### Density of states near the Fermi level and defect formation energy in a set of point defects in crystals that contain oxygen

Each row is one of 9 point defects in crystals that contain oxygen. The density of states near the Fermi level and defect formation energy come from calculations with PBEsol. The program was VASP 6.6.1.

| crystal | crystal structure | defect | DOS within 0.4 eV of the Fermi level (states/eV per atom) | defect formation energy (eV) |
|---|---|---|---|---|
| Ba3HfPb2O9 | P4/mmm | Ba vacancy (site 1 of 2), cell of 29 atoms | 0.7 | 9.0 |
| OsO2 | rutile | Os vacancy, cell of 23 atoms | 0.6 | −1.5 |
| Ti2O | CdI2 type | O interstitial, cell of 28 atoms | 0.5 | 1.4 |
| ReW2O9 | Cmmm | O vacancy (site 2 of 4), cell of 23 atoms | 0.3 | 4.4 |
| Zr2CO | P4/mmm | O interstitial, cell of 33 atoms | 0.3 | −1.5 |
| Ti3VO8 | Cmmm | H interstitial, cell of 25 atoms | 0.3 | −0.3 |
| NbVO4 | P-42_1m | Nb vacancy, cell of 23 atoms | 0.2 | 4.9 |
| Sr2TiNbO6 | P4/mmm | Sr vacancy, cell of 29 atoms | 0.1 | 3.5 |
| TiVO4 | Cmmm | Ti vacancy, cell of 23 atoms | 0.0 | 7.9 |

The highest density of states near the Fermi level belongs to the Ba vacancy in Ba3HfPb2O9, with 0.7 states/eV per atom. The lowest density of states near the Fermi level belongs to the Ti vacancy in TiVO4, with 0.0 states/eV per atom. Knowing the defect formation energy of a crystal here does not help to guess its density of states near the Fermi level. Split the table in two. The 3 crystals that contain vanadium have a mean density of states near the Fermi level of 0.2 states/eV per atom. The others have a mean of 0.4 states/eV per atom. Each defect carries no charge. The energies assume atoms are exchanged with the pure elements.